Results for crystals that contain indium: formation energy and mean nearest-neighbour distance

Listed below are 11 crystals that contain indium with their formation energy and mean nearest-neighbour distance. All values were calculated with PET-OMat-S in UPET 0.3.1.

```json
[
  {"crystal": "HfIn2N3", "structure": "Immm", "formation energy (eV/atom)": -0.286, "mean nearest-neighbour distance (Å)": 2.29},
  {"crystal": "Al2In3SbAs4", "structure": "R3m", "formation energy (eV/atom)": -0.240, "mean nearest-neighbour distance (Å)": 2.60},
  {"crystal": "Ga2In3AsN4", "structure": "Imm2", "formation energy (eV/atom)": -0.046, "mean nearest-neighbour distance (Å)": 2.13},
  {"crystal": "In2BAs3", "structure": "P3m1", "formation energy (eV/atom)": 0.159, "mean nearest-neighbour distance (Å)": 2.39},
  {"crystal": "GaInP2", "structure": "R-3m", "formation energy (eV/atom)": 0.015, "mean nearest-neighbour distance (Å)": 2.63},
  {"crystal": "Al3Ga4InSbAs7", "structure": "Pm", "formation energy (eV/atom)": -0.317, "mean nearest-neighbour distance (Å)": 2.50},
  {"crystal": "Al4In", "structure": "R-3m", "formation energy (eV/atom)": 0.102, "mean nearest-neighbour distance (Å)": 2.86},
  {"crystal": "Nb8In", "structure": "I4/mmm", "formation energy (eV/atom)": 0.029, "mean nearest-neighbour distance (Å)": 2.86},
  {"crystal": "Al2In4Sb3P3", "structure": "P3m1", "formation energy (eV/atom)": -0.172, "mean nearest-neighbour distance (Å)": 2.60},
  {"crystal": "Ga2In2As3P", "structure": "Cm", "formation energy (eV/atom)": -0.250, "mean nearest-neighbour distance (Å)": 2.52},
  {"crystal": "InAuPd2", "structure": "P4_2/mmc", "formation energy (eV/atom)": -0.381, "mean nearest-neighbour distance (Å)": 2.81}
]
```

Of all crystals listed, In2BAs3 has the highest formation energy, at 0.159 eV/atom, and InAuPd2 the lowest, at -0.381 eV/atom. No clear relation between the formation energy and the mean nearest-neighbour distance can be seen in this table. The 3 crystals that contain antimony have a mean formation energy of -0.243 eV/atom, and the others one of -0.082 eV/atom.

It cannot be concluded from these calculations that all of the crystals can be made. Some of them have so far existed only on paper.